## Density, volume per atom and effective electron mass of crystals that contain thorium

The density, volume per atom and effective electron mass of 9 crystals that contain thorium were calculated with PBEsol. The program was the unnamed code. The results are in the table.

| crystal | structure | density (g/cm³) | volume per atom (Å³) | electron mass (mₑ) |
|---|---|---|---|---|
| ThSn2O6 | P-31m | 7.5 | 13.84 | 0.45 |
| ThCs2F6 | P-62m | 6.0 | 18.91 | 0.98 |
| ThPtSn | half-Heusler | 11.9 | 25.48 | 0.31 |
| Th2BrN2Cl | P2_1/m | 8.6 | 19.64 | 0.64 |
| ThRbCuS3 | Cmcm | 5.2 | 25.46 | 0.96 |
| ThCuAgS3 | Cmcm | 6.8 | 20.23 | 1.03 |
| ThZnSe3 | Cmcm | 7.8 | 22.86 | 0.20 |
| Th2TeN2 | I4/mmm | 9.7 | 21.28 | 0.48 |
| ThTi2O6 | C2/c | 6.5 | 11.96 | 2.74 |

There is a trend. A higher density tends to go with a smaller effective electron mass. Compare Th2BrN2Cl and ThSn2O6. The density is higher for Th2BrN2Cl, 8.6 g/cm³ against 7.5 g/cm³. Still, the effective electron mass of Th2BrN2Cl is larger, 0.64 mₑ against 0.45 mₑ. Of all the crystals, ThPtSn has the highest density. It is 11.9 g/cm³. At the other end stands ThRbCuS3, with 5.2 g/cm³.